**Computed volume per atom and density for crystals of three elements**

Using SIESTA at the PBE level, we calculated the volume per atom and density of 14 crystals of three elements. The table summarizes the results. Mean atomic masses follow from the composition and are not outputs of the calculations.

```json
[
  {"crystal": "HfVRe (Imma)", "volume per atom (Å³)": 16.84, "mean atomic mass (u)": 138.55, "density (g/cm³)": 13.66},
  {"crystal": "NiPd2Sn (Pmmn)", "volume per atom (Å³)": 15.46, "mean atomic mass (u)": 97.56, "density (g/cm³)": 10.48},
  {"crystal": "Ti2AuPd (Pmm2)", "volume per atom (Å³)": 16.32, "mean atomic mass (u)": 99.78, "density (g/cm³)": 10.15},
  {"crystal": "NiCuAg (Cmcm)", "volume per atom (Å³)": 13.57, "mean atomic mass (u)": 76.70, "density (g/cm³)": 9.38},
  {"crystal": "Ta2Al5Rh (P4/mmm)", "volume per atom (Å³)": 15.95, "mean atomic mass (u)": 74.97, "density (g/cm³)": 7.80},
  {"crystal": "HfVO4 (Cmmm)", "volume per atom (Å³)": 11.44, "mean atomic mass (u)": 48.90, "density (g/cm³)": 7.10},
  {"crystal": "Zr3MoC4 (C2/m)", "volume per atom (Å³)": 12.29, "mean atomic mass (u)": 52.21, "density (g/cm³)": 7.06},
  {"crystal": "MnFeO3 (R3c)", "volume per atom (Å³)": 10.07, "mean atomic mass (u)": 31.76, "density (g/cm³)": 5.24},
  {"crystal": "GaAlN2 (P-6m2)", "volume per atom (Å³)": 10.91, "mean atomic mass (u)": 31.18, "density (g/cm³)": 4.75},
  {"crystal": "Zn2SeS (Cm)", "volume per atom (Å³)": 21.74, "mean atomic mass (u)": 60.45, "density (g/cm³)": 4.62},
  {"crystal": "LiNbO3 (Pnma)", "volume per atom (Å³)": 10.77, "mean atomic mass (u)": 29.57, "density (g/cm³)": 4.56},
  {"crystal": "YHO2 (Pmn2_1)", "volume per atom (Å³)": 11.69, "mean atomic mass (u)": 30.48, "density (g/cm³)": 4.33},
  {"crystal": "InBP2 (P3m1)", "volume per atom (Å³)": 18.70, "mean atomic mass (u)": 46.89, "density (g/cm³)": 4.16},
  {"crystal": "Na3AsSe4 (P-42_1c)", "volume per atom (Å³)": 25.97, "mean atomic mass (u)": 57.47, "density (g/cm³)": 3.68}
]
```

Among these crystals, the density of HfVRe is highest, at 13.66 g/cm³. That of Na3AsSe4 is lowest, at 3.68 g/cm³. Crystals with a higher mean atomic mass tend to have a higher density as well. Na3AsSe4 departs from this trend: its mean atomic mass of 57.47 u exceeds the 31.18 u of GaAlN2, yet its density of 3.68 g/cm³ is lower than the 4.75 g/cm³ of GaAlN2. Comparing Na3AsSe4 with GaAlN2, the former has the heavier atoms yet the lower density. The difference in volume per atom, 25.97 Å³ versus 10.91 Å³, explains this.